**Films that contain germanium: work function, mean nearest-neighbour distance and surface energy**

This section reports calculated values of the work function, mean nearest-neighbour distance and surface energy for 11 films that contain germanium. All calculations were carried out in GPAW at the PBEsol level.

```
crystal           crystal structure    film  work function (eV)  mean nearest-neighbour distance (Å)  surface energy (J/m²)
MoSiGe(100)                    I4mm   6.5 Å                4.72                               2.5611                   2.58
W3Si4Ge2(100)                  Fmm2   6.9 Å                4.43                               2.5398                   2.31
ZrGe(100)                      Pnma  10.5 Å                2.82                               2.6527                   2.28
NbGe2(0001)                  P6_222   9.0 Å                4.26                               2.6263                   2.04
Co2NiSiGe(11-20)               P3m1   5.7 Å                4.92                               2.3040                   2.00
CoPdGe(100)                  P4/nmm   5.4 Å                4.75                               2.3920                   1.85
NiRuGe2(100)                   P2_1   9.4 Å                4.47                               2.4114                   1.71
CeCu2Ge2(100)                I4/mmm   6.2 Å                4.01                               2.5319                   1.63
Si2GeC(110)                   I-42d   5.3 Å                4.72                               1.9822                   1.48
YAlGe(010)                     Cmcm  10.3 Å                2.55                               2.8068                   1.42
GePb(11-20)                    P3m1   7.8 Å                4.09                               2.7807                   0.41
```

The work function and the mean nearest-neighbour distance show a broad tendency to run in opposite directions. Crystals with a larger work function mostly have a smaller mean nearest-neighbour distance. A counterexample is provided by MoSiGe(100) and CeCu2Ge2(100). The former has the larger work function, 4.72 eV as opposed to 4.01 eV, but the larger mean nearest-neighbour distance, 2.5611 Å as opposed to 2.5319 Å.

Averaged over the 4 crystals that contain silicon, the work function is 4.70 eV. The average for the other crystals is 3.85 eV. The crystals Co2NiSiGe(11-20) and YAlGe(010) mark the two ends of the range in work function, with 4.92 eV and 2.55 eV, respectively.